Crystals of four elements: minimum direct gap and lattice thermal conductivity at 300 K

This table lists the minimum direct gap and lattice thermal conductivity at 300 K of 7 crystals of four elements, as calculated with PBEsol in VASP.

```
crystal    structure  minimum direct gap (eV)  lattice thermal conductivity at 300 K (W/(m K))
CaLi2GeO4      I-42m                     4.36                                              7.0
BaMg2AsP        P3m1                     1.68                                              5.0
Cd2HgSeS2      I-4m2                     0.27                                              2.0
AlGaB2N4         R3m                     3.56                                             29.3
LiGeBSe4         I-4                     2.13                                              4.7
ZnCdHgTe3       Imm2                     0.21                                              2.0
AlBSbAs          R3m                     1.14                                              7.2
```

As a rule, a higher lattice thermal conductivity at 300 K goes with a larger minimum direct gap in this table, though not in every case. Against the tendency, AlBSbAs has a higher lattice thermal conductivity at 300 K than LiGeBSe4 (7.2 W/(m K) against 4.7 W/(m K)) and still a minimum direct gap that is smaller, 1.14 eV against 2.13 eV. A mean lattice thermal conductivity at 300 K of 13.7 W/(m K) is found for the 3 crystals that contain boron, against 4.0 W/(m K) for the others.